**Computed band gap and mean nearest-neighbour distance of films with (11-20) faces**

The table summarizes the band gap and mean nearest-neighbour distance computed for 7 films with (11-20) faces, using the r2SCAN method as implemented in VASP.

```json
[
  {"crystal": "NbVCO(11-20)", "crystal structure": "R3m", "film": "4.6 Å", "band gap (eV)": 0.000, "mean nearest-neighbour distance (Å)": 2.0023},
  {"crystal": "CuAg(11-20)", "crystal structure": "R-3m", "film": "9.6 Å", "band gap (eV)": 0.000, "mean nearest-neighbour distance (Å)": 2.6047},
  {"crystal": "InAlN2(11-20)", "crystal structure": "R3m", "film": "6.6 Å", "band gap (eV)": 1.298, "mean nearest-neighbour distance (Å)": 1.8968},
  {"crystal": "Sc3AlN4(11-20)", "crystal structure": "R-3m", "film": "6.2 Å", "band gap (eV)": 1.516, "mean nearest-neighbour distance (Å)": 2.0002},
  {"crystal": "ScBN2(11-20)", "crystal structure": "P3m1", "film": "4.6 Å", "band gap (eV)": 1.595, "mean nearest-neighbour distance (Å)": 1.6290},
  {"crystal": "AlBPN(11-20)", "crystal structure": "P3m1", "film": "7.9 Å", "band gap (eV)": 2.095, "mean nearest-neighbour distance (Å)": 1.7087},
  {"crystal": "MgCd2Te2Se(11-20)", "crystal structure": "P3m1", "film": "6.7 Å", "band gap (eV)": 2.246, "mean nearest-neighbour distance (Å)": 2.6728}
]
```

Among the crystals listed, MgCd2Te2Se(11-20) exhibits the largest mean nearest-neighbour distance, at 2.6728 Å, while ScBN2(11-20) exhibits the smallest, at 1.6290 Å. For the crystals considered here, mean nearest-neighbour distance and band gap vary largely independently of each other. NbVCO(11-20) and Sc3AlN4(11-20) have nearly the same mean nearest-neighbour distance (2.0023 Å and 2.0002 Å) but clearly different band gaps (0.000 eV and 1.516 eV).